Using VASP with SCAN, I obtained minimum direct gaps for 14 crystals that contain zirconium. These are listed in the table. The geometries had been relaxed with PBE before I ran these calculations. Unlike the other values, the mean atomic mass follows from the formula alone.

```
crystal             minimum direct gap (eV)  mean atomic mass (u)
ZrPbS3 (P4mm)                           2.0                  78.9
ZrSnPb2O6 (Pmm2)                        2.7                  72.0
Zr3HfS8 (I-42m)                         1.5                  59.1
Zr2HfO6 (I4/mmm)                        4.1                  50.8
ZrTiSn2O6 (P4mm)                        2.7                  47.3
Zr3N4 (I-43d)                           2.0                  47.1
ZrHfGe2O8 (C222)                        3.3                  45.2
Ca2ZrSnO6 (P4/mmm)                      3.6                  38.6
ZrMo2O8 (C2/c)                          3.3                  37.4
ZrGe3O8 (Pmmm)                          1.4                  36.4
Ca3Zr2O7 (I4/mmm)                       4.0                  34.6
MgZrO3 (I4/mcm)                         2.6                  32.7
ZrSiO4 (Pmc2_1)                         5.3                  30.6
ZrTi3O8 (P-4m2)                         2.6                  30.2
```

In this table, knowing the mean atomic mass of a crystal tells me little about its minimum direct gap.